# Calculated values of net spin moment per atom and formation energy for crystals of space group P4/mmm

Calculations with PBE, performed in VASP 6.6.1, yield the net spin moment per atom and formation energy of the 8 crystals of space group P4/mmm listed below.

| crystal | net moment per atom (μB) | formation energy (eV/atom) |
|---|---|---|
| MgVPBr | 0.0 | −0.32 |
| RbCaMn4Sb4 | 0.0 | −0.21 |
| La2VRuO6 | 0.1 | −2.45 |
| ScMnGa3 | 0.2 | −0.38 |
| MnAl4Co4Ni11 | 0.2 | −0.30 |
| La2AlFeSe6 | 0.3 | −0.96 |
| AlCo2Cu | 0.3 | −0.12 |
| SrMnNO2 | 0.4 | −1.47 |

A mean net spin moment per atom of 0.3 μB is found for the 3 crystals that contain aluminium, and one of 0.1 μB for the rest. A relation between the net spin moment per atom and the formation energy is not apparent from these data.